Calculated with PBEsol in VASP 6.6.1, the effective hole mass and density of 12 crystals of space group R-3c are collected in the table below.

| crystal | hole mass (mₑ) | density (g/cm³) |
|---|---|---|
| Lu2Se3 | 0.3 | 7.38 |
| LaAlS3 | 0.5 | 4.37 |
| Al2Se3 | 0.5 | 4.74 |
| Cs6Cl4O | 5.4 | 3.85 |
| LaCrS3 | 0.2 | 4.97 |
| FeBO3 | 0.9 | 4.27 |
| ScCoO3 | 1.8 | 5.48 |
| GaBiO3 | 0.9 | 9.36 |
| Na2Ta4O11 | 1.4 | 7.69 |
| NbCuO3 | 2.1 | 6.22 |
| ZrHgS3 | 0.4 | 5.82 |
| IrF3 | 2.1 | 8.54 |

Density ranges from 3.85 g/cm³ for Cs6Cl4O to 9.36 g/cm³ for GaBiO3. Across the table, knowing the density of a crystal says little about its effective hole mass.